### Transverse speed of sound, lattice thermal conductivity at 300 K, elastic constant C12 and maximum zone-centre phonon frequency without LO shift for a set of crystals that contain cadmium

I run PET-OMat-S calculations in UPET for 9 crystals that contain cadmium, and the table shows the resulting transverse speed of sound, lattice thermal conductivity at 300 K, elastic constant C12 and maximum zone-centre phonon frequency without LO shift.

```
crystal             transverse speed of sound (km/s)  lattice thermal conductivity at 300 K (W/(m K))  C12 (GPa)  max. phonon at Γ, no LO shift (cm⁻¹)
Mg2ZnCdTe4 (P3m1)                              1.752                                                4      29.17                                   270
MgCd3Te2Se2 (P3m1)                             1.672                                                4      31.64                                   264
ZnCd3Te2Se2 (P3m1)                             1.718                                                5      31.86                                   182
Cd4TeSe3 (P-43m)                               1.664                                                5      35.32                                   163
Mg2ZnCdSe4 (P3m1)                              2.034                                                5      37.10                                   307
Mg2ZnCdS4 (P3m1)                               2.546                                                8      44.46                                   383
Mg2ZnCdO4 (P3m1)                               2.911                                               20      80.20                                   604
CdAs2O6 (P-31m)                                3.227                                                9     125.77                                   704
CdP2O6 (P-31m)                                 3.981                                               14     132.98                                   872
```

Of the crystals in the table, 3 contain oxygen. Their mean lattice thermal conductivity at 300 K is 14 W/(m K), against 5 W/(m K) for the others. As a rule, though not a strict one, a crystal with a higher elastic constant C12 also has a higher lattice thermal conductivity at 300 K. Compare CdAs2O6 with Mg2ZnCdO4. The elastic constant C12 is 125.77 GPa for CdAs2O6 and 80.20 GPa for Mg2ZnCdO4. The lattice thermal conductivity at 300 K is 9 W/(m K) and 20 W/(m K). So CdAs2O6 has the higher elastic constant C12 and yet the lower lattice thermal conductivity at 300 K.